Crystals that contain platinum and their mean nearest-neighbour distance and bulk modulus

Here are 12 crystals that contain platinum, and for each one we've got the mean nearest-neighbour distance and bulk modulus, computed with PET-OMat-S using UPET 0.3.1.

| crystal | structure | mean nearest-neighbour distance (Å) | bulk modulus (GPa) |
|---|---|---|---|
| TiPt7Si5Ge3 | Pm | 2.48 | 147.1 |
| MnCoNi4Pt2Mo8 | I4/mmm | 2.63 | 235.9 |
| Al7Pt | Fm-3m | 2.81 | 83.3 |
| MnFeCo3Pt3 | Pmmm | 2.58 | 102.7 |
| PdPt3Si4 | Pm | 2.43 | 167.0 |
| CaLiZr2Pt12 | I4/mmm | 2.81 | 176.2 |
| CoNi2Pt | P2/m | 2.57 | 179.4 |
| Fe2Ni4PtIr | Pmm2 | 2.52 | 120.4 |
| Li3PdPt6 | Pm | 2.67 | 148.8 |
| Li2Pd7Pt7 | C2 | 2.74 | 171.9 |
| Ni2Cu4Pt | R3m | 2.52 | 174.6 |
| Pd3PtSi4 | P4mm | 2.46 | 151.1 |

The range of bulk modulus runs from 83.3 GPa for Al7Pt up to 235.9 GPa for MnCoNi4Pt2Mo8. If you try to line up mean nearest-neighbour distance against bulk modulus here, no pattern really shows up. With mean nearest-neighbour distance at 2.58 Å and 2.57 Å, MnFeCo3Pt3 and CoNi2Pt are practically twins there, but not in bulk modulus, where they have 102.7 GPa and 179.4 GPa.